## Table of band gaps for crystals that contain scandium

The table lists band gaps for 7 crystals that contain scandium, calculated with LDA in PySCF. Lattice parameters and atomic positions come from an earlier relaxation with PBE+D3(BJ). The mean atomic mass derives from the composition alone and was not part of the calculations.

```
crystal    structure  mean atomic mass (u)  band gap (eV)
YScO3           P3m1                 36.37          3.534
ScAlO3          P3m1                 23.99          3.464
ScGaO3          P3m1                 32.54          1.567
ScInO3          P3m1                 41.55          1.061
Sc2SeS2        P-3m1                 46.60          1.017
ScVAs2Br2         Pm                 67.59          0.571
ScNbSe2S2       P3m1                 59.99          0.000
```

A larger band gap mostly goes with a lower mean atomic mass in this set. The tendency does not hold in every case. Compare YScO3 and ScAlO3: the former has the larger band gap (3.534 eV against 3.464 eV), but its mean atomic mass is higher (36.37 u against 23.99 u). Replacing one element by the next member of its group lowers the band gap at every step: ScAlO3 3.464 eV, ScGaO3 1.567 eV, ScInO3 1.061 eV. The largest band gap in the table belongs to YScO3 (3.534 eV), the smallest band gap to ScNbSe2S2 (0.000 eV). For the 4 entries that contain oxygen, the mean band gap is 2.406 eV, compared with 0.529 eV for all other entries.